All entries in the table come from AM05 calculations in VASP and give the degree of spin polarisation near the Fermi level, net spin moment per atom and density of states near the Fermi level of 12 crystals that contain manganese. The geometries come from a prior relaxation with PBEsol.

```
crystal     structure  degree of spin polarisation (%)  net moment per atom (μB)  DOS within 0.2 eV of the Fermi level (states/eV per atom)
Mn3Al           Pm-3n                             21.6                     0.161                                                        1.4
Mn3Ga      Cu3Au type                             47.9                     1.087                                                        1.4
Mn2Co2N        P4/mmm                              2.7                     1.266                                                        1.3
Mn2FePt         F-43m                             37.9                     1.943                                                        1.2
MnFe3            R-3m                             52.0                     1.815                                                        1.2
Mn3Ge      Cu3Au type                             61.2                     1.255                                                        1.1
MnFe3            Cmmm                             42.2                     1.798                                                        1.1
Mn2P            P-62m                             44.8                     1.148                                                        0.9
Mn2AsCl          P3m1                             67.4                     2.260                                                        0.9
VMnP2           P-3m1                             12.9                     0.288                                                        0.8
ThMn2Si2       I4/mmm                             18.3                     0.692                                                        0.7
Mg2MnZnO4        P4mm                             25.3                     0.596                                                        0.1
```

Knowing the net spin moment per atom of a crystal here says little about its density of states near the Fermi level.